Computed density, volume per atom and density of states near the Fermi level across crystals of two elements

The density, volume per atom and density of states near the Fermi level of 10 crystals of two elements were computed in GPAW at the WC level and are listed here. Unlike the other columns, the mean atomic mass follows directly from the formula.

| crystal | density (g/cm³) | volume per atom (Å³) | mean atomic mass (u) | DOS within 0.2 eV of the Fermi level (states/eV per atom) |
|---|---|---|---|---|
| PdTe2 (CdI2 type) | 8.38 | 23.87 | 120.54 | 0.49 |
| SrIr2 (cubic Laves) | 13.95 | 18.73 | 157.35 | 1.02 |
| YPt2 (cubic Laves) | 14.43 | 18.37 | 159.69 | 0.57 |
| Zn2Au (antifluorite) | 10.05 | 18.05 | 109.24 | 0.36 |
| Nb3Os (Pm-3n) | 11.65 | 16.70 | 117.24 | 0.66 |
| HfRu (CsCl type) | 13.95 | 16.64 | 139.78 | 0.22 |
| NbW (Cmmm) | 13.92 | 16.50 | 138.37 | 0.62 |
| HfC (P6_3/mmc) | 10.82 | 14.62 | 95.25 | 0.09 |
| ZrCo2 (cubic Laves) | 8.76 | 13.22 | 69.70 | 1.26 |
| ScC2 (P6/mmm) | 4.66 | 8.20 | 22.99 | 0.34 |

Of all entries, ZrCo2 reaches the highest density of states near the Fermi level (1.26 states/eV per atom) and HfC the lowest (0.09 states/eV per atom). Sorting by the density of states near the Fermi level leaves the volume per atom without a clear pattern.